The table below lists the calculated formation energy and volume per atom of 8 crystals of three elements, obtained with SevenNet-0 in SevenNet.

| crystal | structure | formation energy (eV/atom) | volume per atom (Å³) |
|---|---|---|---|
| Cd2SnSe3 | P-3m1 | −0.48 | 25.1 |
| Zn5CdO6 | P3m1 | −1.37 | 13.1 |
| ZrTaSi4 | Amm2 | −0.54 | 16.0 |
| Nb2GeS | Imm2 | −0.68 | 16.9 |
| Sr3As2O8 | R-3m | −2.31 | 14.5 |
| NaSbS2 | P4/mmm | −0.57 | 21.8 |
| SnSiO4 | P6_3mc | −2.04 | 22.8 |
| MnCoAs2 | Pmn2_1 | −0.32 | 13.8 |

At one end of the range sits MnCoAs2, with a formation energy of −0.32 eV/atom. At the other end is Sr3As2O8, with −2.31 eV/atom. For these crystals, the formation energy and the volume per atom appear to vary independently of each other. On average, the formation energy comes to −1.91 eV/atom for the 3 crystals that contain oxygen and to −0.52 eV/atom for the others.